Using UPET, we computed the lattice parameter a and maximum zone-centre phonon frequency without LO shift of 13 crystals of space group Pm-3n at the PET-OMat-S level. The results are listed in the table.

| crystal | a (Å) | max. phonon at Γ, no LO shift (cm⁻¹) |
|---|---|---|
| Zr3Al | 5.538 | 239 |
| Zr3Au | 5.532 | 231 |
| Nb3Au | 5.243 | 235 |
| Ta3Al | 5.203 | 289 |
| Nb3Pt | 5.200 | 293 |
| Ta3Si | 5.130 | 248 |
| MoGe3 | 5.054 | 289 |
| AlW3 | 5.003 | 342 |
| OsRe3 | 4.944 | 243 |
| Mo3Si | 4.904 | 325 |
| CoMo3 | 4.876 | 290 |
| V3Al | 4.807 | 343 |
| Mn3Ga | 4.530 | 302 |

The maximum zone-centre phonon frequency without LO shift ranges from 231 cm⁻¹ for Zr3Au to 343 cm⁻¹ for V3Al. A larger lattice parameter a is, for most of the crystals, accompanied by a lower maximum zone-centre phonon frequency without LO shift. This trend is not without exceptions. Nb3Pt has a larger lattice parameter a than OsRe3 (5.200 Å against 4.944 Å), yet its maximum zone-centre phonon frequency without LO shift is higher (293 cm⁻¹ against 243 cm⁻¹). Although the lattice parameter a is almost identical for OsRe3 (4.944 Å) and Mo3Si (4.904 Å), the maximum zone-centre phonon frequency without LO shift differs markedly, at 243 cm⁻¹ and 325 cm⁻¹, respectively.